Calculated minimum optical phonon frequency and mean nearest-neighbour distance of crystals of two elements

We calculated the minimum optical phonon frequency and mean nearest-neighbour distance for 11 crystals of two elements and collected the results in the table below. The method was SCAN, and the program was GPAW 26.7.0.

```json
[
  {"crystal": "RuSi2", "structure": "fluorite", "min. optical phonon at Γ (cm⁻¹)": 271.2, "mean nearest-neighbour distance (Å)": 2.436},
  {"crystal": "SiGe", "structure": "Pmma", "min. optical phonon at Γ (cm⁻¹)": 116.1, "mean nearest-neighbour distance (Å)": 2.383},
  {"crystal": "CeO2", "structure": "fluorite", "min. optical phonon at Γ (cm⁻¹)": 261.2, "mean nearest-neighbour distance (Å)": 2.353},
  {"crystal": "Si3Ge", "structure": "R3m", "min. optical phonon at Γ (cm⁻¹)": 87.6, "mean nearest-neighbour distance (Å)": 2.363},
  {"crystal": "CoSi2", "structure": "fluorite", "min. optical phonon at Γ (cm⁻¹)": 326.9, "mean nearest-neighbour distance (Å)": 2.300},
  {"crystal": "Li2Se", "structure": "antifluorite", "min. optical phonon at Γ (cm⁻¹)": 282.6, "mean nearest-neighbour distance (Å)": 2.596},
  {"crystal": "Li2S", "structure": "antifluorite", "min. optical phonon at Γ (cm⁻¹)": 320.3, "mean nearest-neighbour distance (Å)": 2.468},
  {"crystal": "Al2Ru", "structure": "I4/mmm", "min. optical phonon at Γ (cm⁻¹)": 255.8, "mean nearest-neighbour distance (Å)": 2.575},
  {"crystal": "HfO2", "structure": "fluorite", "min. optical phonon at Γ (cm⁻¹)": 232.3, "mean nearest-neighbour distance (Å)": 2.183},
  {"crystal": "Al3Cu", "structure": "Cu3Au type", "min. optical phonon at Γ (cm⁻¹)": 111.5, "mean nearest-neighbour distance (Å)": 2.747},
  {"crystal": "Al3Rh", "structure": "Cu3Au type", "min. optical phonon at Γ (cm⁻¹)": 127.4, "mean nearest-neighbour distance (Å)": 2.715}
]
```

The highest minimum optical phonon frequency in the table belonged to CoSi2, with 326.9 cm⁻¹, and the lowest to Si3Ge, with 87.6 cm⁻¹. We looked for a trend between the minimum optical phonon frequency and the mean nearest-neighbour distance and did not find one in this table.